The table that follows gathers 8 sheets that contain tellurium together with their band gap, ionisation energy, energy above the bulk and electron affinity. The values are not measured but calculated, with PBE+D3(BJ) as implemented in Quantum ESPRESSO.

| crystal | form | band gap (eV) | ionisation energy (eV) | energy above the bulk (J/m²) | electron affinity (eV) |
|---|---|---|---|---|---|
| Li2TeO3 | 2 layers | 3.306 | 5.4 | 0.439 | 2.104 |
| Sb4Te3Se3 | 2 layers | 0.366 | 4.5 | 0.602 | 4.114 |
| Sb4Te4SeS | single layer | 0.726 | 4.9 | 0.451 | 4.162 |
| Bi4Sb2Te9 | single layer | 0.858 | 5.1 | 0.459 | 4.264 |
| BiAsTe2Se | single layer | 0.763 | 5.1 | 0.488 | 4.363 |
| BiSb3Te2Se4 | single layer | 0.888 | 5.5 | 0.423 | 4.635 |
| Bi2Sb4Te3Se6 | 2 layers | 0.523 | 5.2 | 0.415 | 4.693 |
| Bi4TeSe5 | single layer | 0.948 | 5.9 | 0.410 | 4.924 |

There is a tendency, though not a strict one, for the energy above the bulk to decrease as the ionisation energy increases. I note an exception in BiAsTe2Se and Sb4Te4SeS. Although BiAsTe2Se has a higher ionisation energy (5.1 eV) than Sb4Te4SeS (4.9 eV), its energy above the bulk of 0.488 J/m² is higher than the 0.451 J/m² found for Sb4Te4SeS. If I take only the 5 crystals that contain bismuth, the mean energy above the bulk comes to 0.439 J/m². The remaining crystals give a mean of 0.497 J/m².